The table lists 12 crystals of space group Fmm2. For each, it gives the minimum direct gap and formation energy. All values were calculated with r2SCAN in GPAW.

```
crystal,minimum direct gap (eV),formation energy (eV/atom)
Mg2Pb2Te3Se,1.5,-0.6948
Na2HgSnTe2S2,0.5,-0.6483
K2HgSnTe2S2,0.5,-0.6701
Si3CO8,6.1,-2.3109
TiSi3O8,4.8,-2.9604
ZrSi3O8,5.5,-3.0211
Si3GeO8,5.6,-2.5705
Cs2Tl2Br3Cl3,1.5,-1.4926
HfSi3O8,5.5,-3.0175
Si3Sn,0.5,0.2042
ZnCu2GeSe2S2,0.4,-0.5010
Mg2Hg2Te3Se,1.0,-0.6847
```

Among these crystals, Si3CO8 has the largest minimum direct gap. ZnCu2GeSe2S2 has the smallest one. The formation energy and the minimum direct gap tend to move in opposite directions. A higher formation energy usually comes with a smaller minimum direct gap. An exception is Si3CO8 compared with ZrSi3O8. Its formation energy is higher: −2.3109 eV/atom versus −3.0211 eV/atom. Its minimum direct gap is larger: 6.1 eV versus 5.5 eV. Averages help here. The 5 crystals that contain oxygen reach a mean minimum direct gap of 5.5 eV. The rest give a mean of 0.8 eV.